Calculated density of states near the Fermi level, outward shift of the neighbours and maximum shift of a host atom of point defects in crystals that contain antimony

This table gives calculated density of states near the Fermi level, outward shift of the neighbours and maximum shift of a host atom for 16 point defects in crystals that contain antimony. The calculations used r2SCAN and were run in the unnamed code.

```
crystal       crystal structure                                                            defect  DOS within 0.4 eV of the Fermi level (states/eV per atom)  mean outward shift of neighbours (Å)  max. shift of a host atom (Å)
In4SbPN2                     Cm                         N vacancy (site 1 of 2), cell of 31 atoms                                                      0.148                                -0.166                          1.620
Cu2Ag10Sn3Sb                 Pm                 Sb-on-Sn antisite (site 3 of 3), cell of 32 atoms                                                      0.229                                 0.025                          0.046
ScPd6Sb                  P4/mmm                               Sb-on-Sc antisite, cell of 32 atoms                                                      0.404                                 0.014                          0.054
Cu3SbSe4                 Pmn2_1                                      Sb vacancy, cell of 31 atoms                                                      0.577                                -0.092                          0.133
SnSb2Te2S2                 R-3m                               Sn-on-Te antisite, cell of 28 atoms                                                      0.354                                -0.154                          0.513
Ga6InSb5As2                 R3m       Sb-on-As antisite (next to 1 Ga and 3 In), cell of 42 atoms                                                      0.039                                 0.136                          0.144
Ta2AgSb3                  P-4m2                        Sb vacancy (8-fold site), cell of 23 atoms                                                      0.615                                -0.164                          0.423
La2SbTe3                 P4/nmm                 Sb-on-Te antisite (site 2 of 3), cell of 24 atoms                                                      0.306                                -0.013                          0.038
Rb2SbCl6                  Fm-3m                                      Cl vacancy, cell of 35 atoms                                                      0.194                                -0.250                          0.326
Zr2Sb                    I4/mmm                        Zr vacancy (5-fold site), cell of 29 atoms                                                      0.682                                -0.058                          0.071
NiSbSe                    P2_13                               Ni-on-Se antisite, cell of 24 atoms                                                      0.523                                -0.061                          0.392
PtSb2                      Pa-3                                      Sb vacancy, cell of 23 atoms                                                      0.249                                -0.022                          0.289
Nb6BiSb                    Pm-3                                      Bi vacancy, cell of 31 atoms                                                      0.786                                -0.056                          0.060
GaAlSb2                    C2/m                               Ga-on-Sb antisite, cell of 32 atoms                                                      0.365                                -0.169                          0.327
Mg6GaSb                    Pmm2                        Mg vacancy (site 4 of 4), cell of 31 atoms                                                      0.417                                -0.055                          0.265
Al3InSbAs2P                Amm2  In-on-Al antisite (next to 2 As, 2 P and 2 Sb), cell of 32 atoms                                                      0.343                                 0.137                          0.174
```

Of all entries, the In-on-Al antisite in Al3InSbAs2P has the largest outward shift of the neighbours (0.137 Å) and the Cl vacancy in Rb2SbCl6 the smallest outward shift of the neighbours (-0.250 Å). On the whole, the outward shift of the neighbours drops as the maximum shift of a host atom rises, though not in every case. The Sn-on-Te antisite in SnSb2Te2S2 and the Cl vacancy in Rb2SbCl6 go against this. The Sn-on-Te antisite in SnSb2Te2S2 has the larger maximum shift of a host atom (0.513 Å against 0.326 Å), yet its outward shift of the neighbours is larger (-0.154 Å against -0.250 Å). In the table, 3 crystals contain indium. Their mean outward shift of the neighbours is 0.036 Å, compared with -0.081 Å for the rest.